Table below has 7 crystals of space group C2. Columns: formation energy, mean nearest-neighbour distance and band gap. All values calculated with r2SCAN in VASP. A calculation like this does not prove a crystal can be made. Some entries here are paper crystals only.

| crystal | formation energy (eV/atom) | mean nearest-neighbour distance (Å) | band gap (eV) |
|---|---|---|---|
| Al3GaRu2 | −0.701 | 2.564 | 0.2 |
| Al3Ga6InSb2P12 | −0.313 | 2.381 | 0.0 |
| Cu4SiSn3P8 | −0.071 | 2.308 | 0.0 |
| Cd2Sn2BiSb3 | −0.054 | 2.835 | 0.0 |
| CsRbPdBr3Cl3 | −1.357 | 2.681 | 0.8 |
| Mg2SiSnN4 | −0.929 | 1.891 | 2.7 |
| In4SbAsP2 | −0.313 | 2.616 | 0.2 |

Where the band gap is larger, the formation energy is mostly lower. One case that does not fit: Mg2SiSnN4 against CsRbPdBr3Cl3. The band gap of Mg2SiSnN4 is larger (2.7 eV against 0.8 eV). Its formation energy is higher (−0.929 eV/atom against −1.357 eV/atom). Cd2Sn2BiSb3 has the highest formation energy in the table, −0.054 eV/atom. CsRbPdBr3Cl3 has the lowest, −1.357 eV/atom.